Crystals of space group Cm that contain arsenic: estimated Vickers hardness, Poisson's ratio and formation energy

This table holds estimated Vickers hardness, Poisson's ratio and formation energy of 10 crystals of space group Cm that contain arsenic. Each value is a MACE-MPA-0 result from MACE.

```
crystal        estimated Vickers hardness (GPa)  Poisson's ratio  formation energy (eV/atom)
Al5InAs5P                                   5.0             0.31                     -0.4463
Al2Ga2InAs4P                                4.9             0.30                     -0.3861
AlGa3In2AsP5                                5.4             0.29                     -0.3619
Al2Ga4Sb2AsP3                               5.3             0.28                     -0.3359
AlGa3In2As5P                                4.3             0.30                     -0.3261
Al3In2SbAs4                                 3.8             0.31                     -0.3106
Ga3InAs4                                    4.0             0.29                     -0.3055
Ga2In4As3P3                                 4.1             0.31                     -0.2702
GaIn2As3                                    3.7             0.30                     -0.2644
Ga4Sb2AsP                                   4.6             0.27                     -0.2459
```

The formation energy ranges from -0.4463 eV/atom for Al5InAs5P to -0.2459 eV/atom for Ga4Sb2AsP. Mostly, the formation energy is lower in crystals whose estimated Vickers hardness is higher. The tendency does not always hold. For Ga4Sb2AsP, the estimated Vickers hardness is higher than for Al3In2SbAs4 (4.6 GPa against 3.8 GPa), and still its formation energy is higher (-0.2459 eV/atom against -0.3106 eV/atom). Likewise, AlGa3In2AsP5 does not follow the rule when set against Al5InAs5P. Its estimated Vickers hardness is higher (5.4 GPa against 5.0 GPa), but its formation energy is higher (-0.3619 eV/atom against -0.4463 eV/atom). Of the crystals listed, 6 contain aluminium. For them the formation energy averages -0.3611 eV/atom. The remaining crystals average -0.2715 eV/atom. Such calculations leave open whether all of these crystals can be made. Some of them exist only on paper.